# Crystals that contain magnesium: band gap and formation energy

For 14 crystals that contain magnesium, we calculated band gap and formation energy with PBEsol, using VASP 6.6.1. The results are given in the following table. Unlike the other columns, the mean atomic mass is taken from the formula and not from the calculations.

| crystal | mean atomic mass (u) | band gap (eV) | formation energy (eV/atom) |
|---|---|---|---|
| Mg3Cu3P4 (P-43m) | 39 | 0.00 | -0.205 |
| LaMg3 (Fm-3m) | 53 | 0.00 | -0.129 |
| MgAl7 (R-3m) | 27 | 0.00 | 0.010 |
| MgAg2SnTe4 (Ama2) | 109 | 0.00 | -0.257 |
| Mg7ZnTeSeS6 (Cm) | 40 | 1.50 | -1.207 |
| Mg3P2 (Pn-3m) | 27 | 0.98 | -0.472 |
| MgZnCd2Te2Se2 (P1) | 91 | 1.04 | -0.608 |
| MgHg4Te2Se3 (R3m) | 132 | 0.00 | -0.341 |
| Mg2TeSe (Cm) | 64 | 1.99 | -1.003 |
| MgIn2 (C2/m) | 85 | 0.00 | -0.075 |
| Mg2Pb3As3 (P4mm) | 112 | 0.00 | -0.016 |
| CsMgBr3 (R-3m) | 79 | 3.70 | -1.799 |
| MgGaInO4 (R3m) | 39 | 2.07 | -2.107 |
| MgAgF3 (cubic perovskite) | 38 | 1.88 | -2.463 |

Among these crystals, MgAl7 has the highest formation energy (0.010 eV/atom), while MgAgF3 has the lowest (-2.463 eV/atom). The band gap and the formation energy tend to move in opposite directions: a larger band gap usually comes with a lower formation energy. Against this trend, CsMgBr3 has a larger band gap than MgAgF3 (3.70 eV versus 1.88 eV), and still the formation energy of CsMgBr3 is higher: -1.799 eV/atom against -2.463 eV/atom.